Here we compare 12 films that contain arsenic in terms of their ionisation energy, surface energy and electron affinity. The values were computed with PBE, using VASP.

```
crystal             crystal structure    film  ionisation energy (eV)  surface energy (J/m²)  electron affinity (eV)
Al5As2P3(100)                    Imm2   7.9 Å                    5.59                   0.80                   4.243
Al2Ga2InAs2P3(010)                 Cm   4.0 Å                    5.56                   0.52                   3.667
AlGa2As3(100)                   I-4m2   4.1 Å                    5.36                   0.49                   3.778
Ga5SbAs2P2(11-20)                 R3m   4.1 Å                    5.27                   0.40                   3.737
Al4SbAs3(11-20)                   R3m   8.3 Å                    5.14                   0.59                   4.173
Al3In2SbAs4(11-20)                R3m   6.4 Å                    5.10                   0.54                   4.682
In5As2P3(100)                   I-4m2   6.4 Å                    5.01                   0.56                   4.447
Al4SbAs2P(11-20)                 P3m1  10.2 Å                    5.00                   0.52                   3.913
AlGa2Sb2As(010)                  Imm2   6.4 Å                    4.71                   0.53                   4.658
CeAg2As2(11-20)                 P-3m1   4.4 Å                    4.15                   0.72                   4.012
Na2LiGaAs2(110)                  Cmce   9.2 Å                    4.11                   0.50                   3.384
K2PdAs2(100)                     Cmcm  13.2 Å                    2.56                   0.29                   2.309
```

No clear connection between the surface energy and the ionisation energy emerges from these data. The ionisation energy is highest for Al5As2P3(100) (5.59 eV) and lowest for K2PdAs2(100) (2.56 eV).